Volume per atom and density: results for crystals that contain rhodium

For 13 crystals that contain rhodium, we calculated volume per atom and density with PBEsol in Quantum ESPRESSO. The results are in the table. The column with mean atomic mass needs no calculation. The formula fixes it.

| crystal | mean atomic mass (u) | volume per atom (Å³) | density (g/cm³) |
|---|---|---|---|
| Na2LiRh3O6 (C2/m) | 38.1 | 10.37 | 6.11 |
| CaRhO3 (Cmcm) | 38.2 | 10.96 | 5.79 |
| Al10Ni3Rh2 (P4/mmm) | 43.4 | 15.59 | 4.63 |
| Al4CuRh (C2/m) | 45.7 | 14.00 | 5.42 |
| Al8CoNiRh2Ru4 (Cmmm) | 59.0 | 12.79 | 7.66 |
| LaRh2B2C (I4/mmm) | 63.1 | 12.70 | 8.24 |
| Co3Rh (R-3m) | 69.9 | 11.47 | 10.12 |
| Mg4AuRh3 (Im-3m) | 75.4 | 15.09 | 8.30 |
| CuRh2 (I4/mmm) | 89.8 | 12.94 | 11.52 |
| RhRu2 (C2/m) | 101.7 | 13.40 | 12.60 |
| PtRhMo6 (Pm-3) | 109.2 | 15.05 | 12.05 |
| Rh3Te4 (C2/m) | 117.0 | 21.68 | 8.96 |
| RhPbBi (Ima2) | 173.0 | 22.23 | 12.93 |

Crystals with a higher mean atomic mass mostly have a larger volume per atom as well. Not all crystals follow this. CuRh2 has a higher mean atomic mass than Al10Ni3Rh2, 89.8 u against 43.4 u. Its volume per atom, 12.94 Å³, is still smaller than the 15.59 Å³ of Al10Ni3Rh2. The same holds for Co3Rh and Al4CuRh. Co3Rh has a higher mean atomic mass than Al4CuRh (69.9 u and 45.7 u). Its volume per atom, however, is smaller (11.47 Å³ and 14.00 Å³).